What follows is a table of 16 point defects in crystals that contain oxygen with their maximum shift of a host atom, defect formation energy and outward shift of the neighbours. None of the values is measured. All were calculated at the PET-OMat-S level using UPET.

```
crystal      crystal structure                                             defect  max. shift of a host atom (Å)  defect formation energy (eV)  mean outward shift of neighbours (Å)
TaNbAg2O6                  R-3                Ta-on-Nb antisite, cell of 40 atoms                          0.025                        -1.196                                -0.014
InGaZnO4                   R3m                Ga-on-Zn antisite, cell of 28 atoms                          0.112                        -0.212                                -0.106
ScZnInO4                   R3m                Zn-on-In antisite, cell of 28 atoms                          0.073                         2.396                                -0.004
SiGeSn2O8                   P2                Ge-on-Si antisite, cell of 48 atoms                          0.103                         2.805                                 0.085
Na2Cu2TeO6                C2/m                       Na vacancy, cell of 32 atoms                          0.250                         3.145                                 0.057
AlInO3                      Cm  In-on-Al antisite (4-fold site), cell of 30 atoms                          0.275                         3.571                                 0.241
Sc4CCl4O                     –  Cl vacancy (site 1 of 2), sheet, cell of 19 atoms                          0.029                         3.877                                 0.025
ScCuTeO                   Pmm2                Cu-on-Sc antisite, cell of 32 atoms                          0.117                         5.127                                -0.038
Mg2AlIn3O8                R-3m                       In vacancy, cell of 27 atoms                          0.202                         7.638                                 0.166
BaSnO3        cubic perovskite                       Ba vacancy, cell of 34 atoms                          0.141                         8.514                                 0.124
LaCuSO                  P4/nmm                       La vacancy, cell of 31 atoms                          0.223                         8.826                                 0.222
ZnCdSiO4            I2_12_12_1                Cd-on-Si antisite, cell of 28 atoms                          0.679                         9.740                                 0.422
TaNb3Al4O16               Immm         Al vacancy (site 1 of 2), cell of 23 atoms                          0.363                        11.548                                 0.233
Si2SnO6                     C2                       Sn vacancy, cell of 35 atoms                          0.353                        11.568                                 0.090
TaAgO3                    R-3c                       Ta vacancy, cell of 39 atoms                          0.995                        12.837                                 0.203
La2Ti2O7                 Fd-3m                       Ti vacancy, cell of 43 atoms                          0.364                        14.937                                 0.317
```

No crystal in the table exceeds the Ta vacancy in TaAgO3 in maximum shift of a host atom, which reaches 0.995 Å there, and none falls below the Ta-on-Nb antisite in TaNbAg2O6, at 0.025 Å. If we compare the defect formation energy with the maximum shift of a host atom, we find that the two rise together for the most part. The Ba vacancy in BaSnO3 does not fit this tendency: its defect formation energy is higher than that of the In-on-Al antisite in AlInO3 (8.514 eV against 3.571 eV), yet its maximum shift of a host atom is smaller (0.141 Å against 0.275 Å).

Each defect is neutral, and its energy is for atoms exchanged with the pure elements.